## Heat capacity at 300 K and density for a set of crystals that contain sulfur

This table holds calculated heat capacity at 300 K and density for 10 crystals that contain sulfur. The calculations used PET-OMAD-S and were run in UPET 0.3.1.

\begin{tabular}{lrrr}
\hline
crystal & structure & isobaric heat capacity at 300 K (J/(K·mol of atoms)) & density (g/cm³) \\
\hline
NaNbS2 & P6\_3/mmc & 22.4 & 4.270 \\
NaScS2 & R-3m & 23.3 & 2.789 \\
Na2In2Se3S & Cm & 24.8 & 4.905 \\
MgS & wurtzite & 22.2 & 2.077 \\
LaPbS2 & P4/mmm & 24.8 & 6.779 \\
MgZn2S3 & P3m1 & 22.4 & 3.429 \\
Li4SeS & P4/mmm & 22.2 & 2.363 \\
GaCuS2 & I-42d & 22.6 & 4.486 \\
Cd2TeS & P-4m2 & 23.9 & 5.466 \\
MgHgS2 & R3m & 22.8 & 5.031 \\
\hline
\end{tabular}

Of all crystals listed, LaPbS2 has the highest density (6.779 g/cm³) and MgS the lowest (2.077 g/cm³). Crystals with a higher density mostly have a higher heat capacity at 300 K as well. Compare NaNbS2 with NaScS2. The density is 4.270 g/cm³ for NaNbS2 and 2.789 g/cm³ for NaScS2. The heat capacity at 300 K is 22.4 J/(K·mol of atoms) for NaNbS2 and 23.3 J/(K·mol of atoms) for NaScS2, so NaNbS2 has the lower heat capacity at 300 K despite its higher density.